Calculated volume per atom and density of crystals of four elements

The volume per atom and density of 7 crystals of four elements were computed at the HSE12 level with the unnamed plane-wave code. The table below gives the results. The mean atomic mass column followed directly from each formula and was not calculated.

\begin{tabular}{lrrr}
\hline
crystal & volume per atom (Å³) & density (g/cm³) & mean atomic mass (u) \\
\hline
Cu3AsSeS3 (R3m) & 19.147 & 4.8 & 55.09 \\
Cu3AsSe2S2 (Cmm2) & 19.919 & 5.1 & 60.95 \\
Cu3AsSe3S (R3m) & 20.721 & 5.4 & 66.82 \\
Ag2HgSiTe4 (I-42m) & 31.541 & 6.3 & 119.35 \\
Cu2HgSnSe4 (I-42m) & 24.796 & 6.4 & 95.28 \\
Cu2HgSiTe4 (I-42m) & 28.129 & 6.4 & 108.27 \\
Cd2Ag3BiO6 (C2/m) & 15.647 & 7.5 & 71.12 \\
\hline
\end{tabular}

Cd2Ag3BiO6 had the highest density, at 7.5 g/cm³, and Cu3AsSeS3 the lowest, at 4.8 g/cm³. A higher mean atomic mass tended to go with a higher density. Ag2HgSiTe4 (mean atomic mass 119.35 u, density 6.3 g/cm³) and Cd2Ag3BiO6 (mean atomic mass 71.12 u, density 7.5 g/cm³) did not fit: the crystal with the higher mean atomic mass had the lower density. Despite heavier atoms, Ag2HgSiTe4 fell below Cd2Ag3BiO6 in density. The larger volume per atom of Ag2HgSiTe4, 31.541 Å³ against 15.647 Å³, explained this, as density is the mean atomic mass over the volume per atom. For the 3 entries that contain sulfur, the mean density came to 5.1 g/cm³. For the others it came to 6.7 g/cm³.